Calculations with PBE0@PBE in GPAW supply the electron affinity, band gap and ionisation energy of 15 films with (11-20) faces, and these values make up the table below. It should be mentioned that the crystal structures had been relaxed with PBEsol before these values were calculated.

```
crystal            crystal structure                    film  electron affinity (eV)  band gap (eV)  ionisation energy (eV)
TlBiTeSe(11-20)                  R3m                   6.5 Å                   3.730           1.29                     5.0
Al2InAsP2(11-20)                P3m1                   6.0 Å                   4.413           1.84                     6.2
NaBiTe2(11-20)                   R3m                   5.2 Å                   3.809           2.22                     6.0
In2AsP(11-20)                   P3m1                   6.3 Å                   3.692           2.35                     6.0
RbBa2PCl2(11-20)               P-6m2                   4.5 Å                   1.373           2.45                     3.8
InAlN2(11-20)                   P3m1                   5.0 Å                   3.836           2.52                     6.4
Al2AsP(11-20)                    R3m                   7.9 Å                   3.784           2.55                     6.3
MgZnO2(11-20)                   R-3m                   4.5 Å                   3.466           2.66                     6.1
BaAg2S2(11-20)                 P-3m1                   4.3 Å                   1.962           3.04                     5.0
MgGeN2(11-20)                   P3m1                   6.4 Å                   3.266           3.06                     6.3
Zn3Hg2TeS4(11-20)                  –  8 Å, Te at the surface                   3.401           3.08                     6.5
Zn2TeS(11-20)                    R3m                   8.1 Å                   2.880           3.52                     6.4
GaAlN2(11-20)                    R3m                   7.8 Å                   3.024           3.91                     6.9
NaTaO3(11-20)                    R3c                  11.0 Å                   2.577           5.53                     8.1
BaCaF4(11-20)                   R-3m                   4.1 Å                   0.590           8.45                     9.0
```

Among these crystals, BaCaF4(11-20) has the largest band gap and TlBiTeSe(11-20) the smallest. On the whole, crystals with a larger band gap also have a higher ionisation energy. Consider, as a counterexample, BaAg2S2(11-20) and Al2InAsP2(11-20). The band gap is 3.04 eV for BaAg2S2(11-20) and 1.84 eV for Al2InAsP2(11-20), whereas the ionisation energy is 5.0 eV and 6.2 eV, so the ionisation energy of BaAg2S2(11-20) is lower despite its larger band gap.